**Calculated density and volume per atom of crystals that contain arsenic**

The following table contains calculated values of the density and volume per atom for 8 crystals that contain arsenic. The calculations were carried out in VASP with PBE. It should be noted that the mean atomic mass is taken from the formula rather than from the calculations.

| crystal | structure | density (g/cm³) | mean atomic mass (u) | volume per atom (Å³) |
|---|---|---|---|---|
| YGa3As2 | P-4m2 | 4.974 | 74.7 | 24.9 |
| CsAs2 | P4/mmm | 4.917 | 94.3 | 31.8 |
| Si3As2 | P6/mmm | 3.249 | 46.8 | 23.9 |
| Mg5As | Cm | 2.499 | 32.7 | 21.8 |
| As2CO3 | P6/mmm | 4.461 | 35.0 | 13.0 |
| Al5GaAs6 | Pm | 3.832 | 54.5 | 23.6 |
| Nb3As2 | Pm-3m | 6.626 | 85.7 | 21.5 |
| AsSe4 | P-43m | 5.368 | 78.2 | 24.2 |

A higher mean atomic mass tends to go with a higher density in this table. CsAs2 and AsSe4 run against this tendency. Although CsAs2 has the higher mean atomic mass (94.3 u, compared with 78.2 u for AsSe4), its density of 4.917 g/cm³ is lower than the 5.368 g/cm³ of AsSe4. Despite its heavier atoms, CsAs2 is less dense than AsSe4. Each atom of CsAs2 occupies more room (31.8 Å³ against 24.2 Å³), and because density equals mean atomic mass over volume per atom, this accounts for the difference. The density ranges from 2.499 g/cm³ for Mg5As to 6.626 g/cm³ for Nb3As2.